Comparing outward shift of the neighbours, defect formation energy, density of states near the Fermi level and maximum shift of a host atom among point defects in crystals that contain gallium

We begin with a table of 7 point defects in crystals that contain gallium. It shows the outward shift of the neighbours, defect formation energy, density of states near the Fermi level and maximum shift of a host atom of each crystal, calculated in VASP with LDA.

```
crystal	crystal structure	defect	mean outward shift of neighbours (Å)	defect formation energy (eV)	DOS within 0.4 eV of the Fermi level (states/eV per atom)	max. shift of a host atom (Å)
GaInSb2	P3m1	In-on-Ga antisite, cell of 36 atoms	0.13	-0.01	0.06	0.127
Ga3SbAsP	P3m1	As-on-P antisite, cell of 24 atoms	0.06	0.05	0.05	0.062
LaGa3Pd	I-4m2	La vacancy, cell of 24 atoms	-0.02	4.37	0.48	0.123
LiMg2Ga	Heusler	Li-on-Ga antisite, cell of 32 atoms	-0.02	0.56	0.23	0.024
Li2GaRh	F-43m	Li vacancy (next to 4 Ga and 4 Li), cell of 31 atoms	-0.14	1.24	0.32	0.192
Ga2InSbAs2	P3m1	Sb vacancy, cell of 23 atoms	-0.20	2.59	0.12	0.377
GaAuTe2	P3m1	Te vacancy (next to 1 Au and 3 Ga), cell of 35 atoms	-0.48	1.41	0.30	0.806
```

- In most cases, a crystal whose defect formation energy is higher also has a density of states near the Fermi level that is higher.
- The tendency does not hold for every pair. Compare the Sb vacancy in Ga2InSbAs2 and the Li vacancy in Li2GaRh: the Sb vacancy in Ga2InSbAs2 has the higher defect formation energy (2.59 eV against 1.24 eV), while its density of states near the Fermi level is lower (0.12 states/eV per atom against 0.32 states/eV per atom).
- The density of states near the Fermi level ranges from 0.05 states/eV per atom for the As-on-P antisite in Ga3SbAsP to 0.48 states/eV per atom for the La vacancy in LaGa3Pd.

The defects considered here are neutral, and their energies refer to atoms exchanged with the pure elements.